Crystals of space group Pnma compared by Young's modulus and Grüneisen parameter

For 10 crystals of space group Pnma, Young's modulus and Grüneisen parameter were computed using PBEsol in VASP, and the results are collected below. No calculation lies behind the mean atomic mass. It is fixed by the composition in the formula.

<table>
<tr><th>crystal</th><th>mean atomic mass (u)</th><th>Young's modulus (GPa)</th><th>Grüneisen parameter at 300 K</th></tr>
<tr><td>CoB</td><td>34.9</td><td>422</td><td>1.7</td></tr>
<tr><td>NiB</td><td>34.8</td><td>318</td><td>1.8</td></tr>
<tr><td>TiNiSi</td><td>44.9</td><td>280</td><td>1.6</td></tr>
<tr><td>TiPtSi</td><td>90.3</td><td>269</td><td>1.9</td></tr>
<tr><td>HfFeSi</td><td>87.5</td><td>266</td><td>1.5</td></tr>
<tr><td>ZrNiSi</td><td>59.3</td><td>265</td><td>1.6</td></tr>
<tr><td>TiPdSi</td><td>60.8</td><td>243</td><td>1.7</td></tr>
<tr><td>TiCu</td><td>55.7</td><td>125</td><td>1.7</td></tr>
<tr><td>LaGe</td><td>105.8</td><td>103</td><td>1.4</td></tr>
<tr><td>Ba2Si</td><td>100.9</td><td>34</td><td>1.1</td></tr>
</table>

Broadly, where the mean atomic mass is higher, the Young's modulus is lower. TiPtSi and TiCu go against this: TiPtSi has the higher mean atomic mass (90.3 u against 55.7 u), yet its Young's modulus is higher, 269 GPa against 125 GPa. Of all entries, CoB has the highest Young's modulus (422 GPa) and Ba2Si the lowest (34 GPa).